### Basal-plane thermal expansion coefficient at 300 K and mean nearest-neighbour distance in a set of crystals of the NiAs type

This entry holds the basal-plane thermal expansion coefficient at 300 K and mean nearest-neighbour distance of 8 crystals of the NiAs type, as calculated with PBEsol in Quantum ESPRESSO.

```
crystal  basal-plane thermal expansion coefficient at 300 K (×10⁻⁶/K)  mean nearest-neighbour distance (Å)
CdS                                                             16.33                               2.7187
TiS                                                             13.45                               2.4480
NiTe                                                            12.51                               2.6181
PdTe                                                            11.92                               2.7918
VP                                                               9.47                               2.3688
AlRu                                                             9.31                               2.5492
NbN                                                              6.19                               2.1931
TaN                                                              5.98                               2.2202
```

- Of all entries, PdTe shows the largest mean nearest-neighbour distance (2.7918 Å) and NbN the smallest (2.1931 Å).
- There is a tendency for mean nearest-neighbour distance and basal-plane thermal expansion coefficient at 300 K to go up together, with some exceptions.
- PdTe and TiS go against this tendency. PdTe has the larger mean nearest-neighbour distance (2.7918 Å against 2.4480 Å), yet its basal-plane thermal expansion coefficient at 300 K is smaller (11.92 ×10⁻⁶/K against 13.45 ×10⁻⁶/K).